### Table of volume per atom and formation energy for crystals that contain carbon

Here we look at 12 crystals that contain carbon. Their volume per atom and formation energy were calculated in VASP with r2SCAN, and the table below shows the results. The mean atomic mass is included for comparison. It follows from the formula rather than from any calculation.

```json
[
  {"crystal": "Pb9C", "structure": "I-4", "volume per atom (Å³)": 31.50, "formation energy (eV/atom)": 0.358, "mean atomic mass (u)": 187.7},
  {"crystal": "GePb6C5", "structure": "Pmm2", "volume per atom (Å³)": 20.58, "formation energy (eV/atom)": 1.238, "mean atomic mass (u)": 114.7},
  {"crystal": "SiGe3C2", "structure": "P3m1", "volume per atom (Å³)": 16.68, "formation energy (eV/atom)": 1.254, "mean atomic mass (u)": 45.0},
  {"crystal": "HfNbAlC", "structure": "P3m1", "volume per atom (Å³)": 15.43, "formation energy (eV/atom)": -0.725, "mean atomic mass (u)": 77.6},
  {"crystal": "Si12GeSnC10", "structure": "Amm2", "volume per atom (Å³)": 11.85, "formation energy (eV/atom)": -0.019, "mean atomic mass (u)": 27.0},
  {"crystal": "Hf2TiC2N", "structure": "P3m1", "volume per atom (Å³)": 11.46, "formation energy (eV/atom)": -1.434, "mean atomic mass (u)": 73.8},
  {"crystal": "Hf3Nb3C2N4", "structure": "C2/m", "volume per atom (Å³)": 11.35, "formation energy (eV/atom)": -1.419, "mean atomic mass (u)": 74.5},
  {"crystal": "Hf2Ti2NbC5", "structure": "Imm2", "volume per atom (Å³)": 11.31, "formation energy (eV/atom)": -1.024, "mean atomic mass (u)": 60.6},
  {"crystal": "Hf2Ti3CN4", "structure": "R-3m", "volume per atom (Å³)": 10.53, "formation energy (eV/atom)": -1.795, "mean atomic mass (u)": 56.9},
  {"crystal": "Nb2VCN2", "structure": "P3m1", "volume per atom (Å³)": 10.24, "formation energy (eV/atom)": -0.972, "mean atomic mass (u)": 46.1},
  {"crystal": "Nb2V2CN3", "structure": "P4mm", "volume per atom (Å³)": 9.94, "formation energy (eV/atom)": -1.000, "mean atomic mass (u)": 42.7},
  {"crystal": "Ti5CN4", "structure": "C2/m", "volume per atom (Å³)": 9.65, "formation energy (eV/atom)": -1.815, "mean atomic mass (u)": 30.7}
]
```

If you plot the volume per atom against the formation energy, most points follow a rising trend, so a higher formation energy usually means a larger volume per atom. Not every pair follows the trend. Compare Nb2VCN2 and Hf2TiC2N: the formation energy is -0.972 eV/atom for Nb2VCN2 and -1.434 eV/atom for Hf2TiC2N, while the volume per atom is 10.24 Å³ and 11.46 Å³, so here the volume per atom is smaller for the crystal whose formation energy is higher. Likewise, the volume per atom of SiGe3C2, 16.68 Å³, is smaller than that of Pb9C, 31.50 Å³, even though the formation energy of SiGe3C2 is higher (1.254 eV/atom versus 0.358 eV/atom). Of all the crystals here, Pb9C has the largest volume per atom (31.50 Å³), while Ti5CN4 has the smallest (9.65 Å³). For the 6 crystals in the table that contain nitrogen, the volume per atom averages 10.53 Å³. The other crystals have a mean volume per atom of 17.89 Å³.